## Worked example: mean nearest-neighbour distance and density of crystals of space group P6_3/mmc that contain rhenium

Below you will find 6 crystals of space group P6_3/mmc that contain rhenium, together with their mean nearest-neighbour distance and density. These numbers were calculated using SevenNet 0.13.0 and SevenNet-l3i5. Bear in mind that the mean atomic mass needs no calculation of this kind, since it comes straight from the formula.

```
crystal,mean atomic mass (u),mean nearest-neighbour distance (Å),density (g/cm³)
ReB2,69.28,1.96,12.49
Zr2VRe3,132.00,2.74,12.59
Fe3Re,88.44,2.49,12.88
Fe2Re,99.30,2.43,14.02
Hf2VRe3,161.09,2.72,15.58
HfRe2,183.64,2.76,17.49
```

As a rule, crystals with a higher mean atomic mass also have a larger mean nearest-neighbour distance, though there are exceptions. Compare Fe2Re with Fe3Re. Although Fe2Re has the higher mean atomic mass of the two (99.30 u and 88.44 u), its mean nearest-neighbour distance of 2.43 Å is smaller than the 2.49 Å of Fe3Re. The largest mean nearest-neighbour distance in this table is that of HfRe2, 2.76 Å, while the smallest is that of ReB2, 1.96 Å.